This table collects calculated maximum lasting d-shell moment and quasiparticle mass enhancement for 15 crystals that contain cobalt, obtained with PBEsol+DMFT in w2dynamics. The crystal structures were relaxed beforehand with a different method, r2SCAN. DMFT describes the paramagnet at 600 K. The mean atomic mass requires no calculation beyond the formula itself.

| crystal | max. lasting moment of a d shell (μB) | mean atomic mass (u) | mass enhancement |
|---|---|---|---|
| AlGaCo2 (Heusler) | 0.18 | 53.6 | 1.4 |
| CoAuSn2 (P-3m1) | 0.17 | 123.3 | 1.3 |
| SrCaCo8Sn4 (I422) | 0.69 | 76.7 | 2.2 |
| Al5Co (I4/mcm) | 0.03 | 32.3 | 1.1 |
| Co7Ni2 (P-31m) | 0.97 | 58.9 | 2.3 |
| CoSn (NiAs type) | 0.26 | 88.8 | 1.5 |
| CoNiSi2 (Pmc2_1) | 0.10 | 43.4 | 1.2 |
| Co2C (Pnnm) | 0.21 | 43.3 | 1.5 |
| HfCo2Si2 (I4/mmm) | 0.13 | 70.5 | 1.2 |
| CoS (NiAs type) | 0.28 | 45.5 | 1.6 |
| Co2NiPt5 (I4/mmm) | 1.65 | 144.0 | 3.3 |
| Co5W (Amm2) | 0.62 | 79.8 | 1.9 |
| AlGa2Co2 (P-3m1) | 0.20 | 56.9 | 1.4 |
| Co2SiGe (P2_1) | 0.10 | 54.6 | 1.3 |
| V2Co4Si3Ge (Amm2) | 1.38 | 49.5 | 2.2 |

The quasiparticle mass enhancement ranges from 1.1 for Al5Co to 3.3 for Co2NiPt5. Crystals with a larger quasiparticle mass enhancement mostly have a larger maximum lasting d-shell moment as well, though not without exception. The tendency does not hold for Co2SiGe and HfCo2Si2. With 1.3 against 1.2, Co2SiGe leads in quasiparticle mass enhancement, while its maximum lasting d-shell moment of 0.10 μB is smaller than the 0.13 μB of HfCo2Si2. The mean quasiparticle mass enhancement is 2.3 among the 3 crystals that contain nickel and 1.6 among the others.